The energy above the bulk and density of states near the Fermi level of 8 sheets that contain selenium were calculated with VASP 6.6.1 at the rev-vdW-DF2 level and are collected in the table.

```
crystal             form  energy above the bulk (J/m²)  DOS within 0.2 eV of the Fermi level (states/eV per atom)
MnNiSe2         4 layers                         0.382                                                        0.5
Ta2PdSe6    single layer                         0.360                                                        0.1
CrAsSe4         2 layers                         0.452                                                        0.5
AlAgSb2Se5      2 layers                         0.469                                                        0.2
NbW3SeS7    single layer                         0.410                                                        0.3
NbTeSe          3 layers                         0.418                                                        1.0
NbFeSe2O2       2 layers                         0.435                                                        0.6
TaSeS           4 layers                         0.395                                                        0.8
```

Of these crystals, NbTeSe has the highest density of states near the Fermi level, at 1.0 states/eV per atom, whilst Ta2PdSe6 has the lowest density of states near the Fermi level, at 0.1 states/eV per atom. We see no obvious link between energy above the bulk and density of states near the Fermi level in this set.